# Point defects in crystals that contain copper: substitution energy, distance to the site's neighbours and change in volume per atom

Calculated values of substitution energy, distance to the site's neighbours and change in volume per atom are given below for 10 point defects in crystals that contain copper. All calculations used SevenNet-0 and were run in SevenNet.

| crystal | crystal structure | defect | substitution energy (eV) | mean distance to neighbours (Å) | change in volume (%) |
|---|---|---|---|---|---|
| MgCuO2 | P2_1/m | Ga-doped, cell of 32 atoms | -2.590 | 1.96 | 0.120 |
| Ba2YCu3O8 | P4/mmm | Eu-doped, cell of 28 atoms | -1.332 | 2.61 | -1.606 |
| SrCu2O3 | Cmmm | F-doped, cell of 36 atoms | -1.046 | 2.10 | 0.487 |
| ZrCuSi2 | P4/nmm | Ge-doped, cell of 32 atoms | -0.011 | 2.74 | 0.396 |
| Al4CuRu | R-3m | Ge-doped, cell of 24 atoms | 0.285 | 2.52 | 0.064 |
| CuS | P4_2/mmc | Ag-doped, cell of 32 atoms | 0.316 | 2.49 | 1.620 |
| InCuSeS | P3m1 | Pb-doped, cell of 36 atoms | 0.465 | 2.90 | 0.608 |
| LaCuO3 | R-3c | Cl-doped, cell of 40 atoms | 1.473 | 2.18 | 2.882 |
| CaCuP | P6_3/mmc | Si-doped, cell of 24 atoms | 1.542 | 2.35 | 0.926 |
| Cu4O3 | I4_1/amd | P-doped, cell of 28 atoms | 2.551 | 2.13 | 3.058 |

Crystals whose substitution energy is higher mostly show a larger change in volume per atom as well. Ge-doped Al4CuRu and F-doped SrCu2O3 are an exception: the substitution energy of Ge-doped Al4CuRu is higher (0.285 eV against -1.046 eV), but its change in volume per atom of 0.064 % is smaller than that of F-doped SrCu2O3 (0.487 %). The change in volume per atom ranges from -1.606 % for Eu-doped Ba2YCu3O8 to 3.058 % for P-doped Cu4O3.

The defects are neutral, and their energies are for atoms exchanged with the pure elements.